For 16 crystals that contain zinc, mean nearest-neighbour distance and lattice thermal conductivity at 300 K were calculated with PBEsol in the unnamed code. The table sums up what came out.

\begin{tabular}{lrrr}
\hline
crystal & structure & mean nearest-neighbour distance (Å) & lattice thermal conductivity at 300 K (W/(m K)) \\
\hline
HgZnTe2 & P-4m2 & 2.685 & 2.4 \\
ZnCdTeSe & Pmm2 & 2.561 & 5.8 \\
ZnSnAs2 & P-4m2 & 2.489 & 18.1 \\
Zn2CdSe3 & Imm2 & 2.469 & 7.6 \\
Zn3CdSe4 & P-4m2 & 2.468 & 7.5 \\
ZnGaAgSe3 & Cm & 2.438 & 2.7 \\
Mg3Zn3Se2S4 & P3m1 & 2.391 & 9.9 \\
Zn2SeS & I-42d & 2.353 & 17.5 \\
Zn3CdS4 & P-4m2 & 2.349 & 13.5 \\
Cu2ZnSnS4 & I-42m & 2.299 & 13.3 \\
ZnCu2GeS4 & I-4 & 2.267 & 11.3 \\
ZnCu2SiS4 & I-4 & 2.204 & 8.5 \\
Zn4S3O & P6\_3mc & 2.111 & 20.6 \\
Zn2SO & Pmc2\_1 & 2.064 & 18.4 \\
Zn3CdO4 & P-4m2 & 1.999 & 14.9 \\
InGaZnO4 & R3m & 1.983 & 20.9 \\
\hline
\end{tabular}

The highest lattice thermal conductivity at 300 K in the table belongs to InGaZnO4, at 20.9 W/(m K), and the lowest to HgZnTe2, at 2.4 W/(m K). Sorting by lattice thermal conductivity at 300 K mostly sorts by mean nearest-neighbour distance in reverse: crystals with a higher lattice thermal conductivity at 300 K generally show a smaller mean nearest-neighbour distance. ZnSnAs2 goes against this: its lattice thermal conductivity at 300 K is higher than that of ZnCu2SiS4 (18.1 W/(m K) against 8.5 W/(m K)), yet its mean nearest-neighbour distance is larger (2.489 Å against 2.204 Å).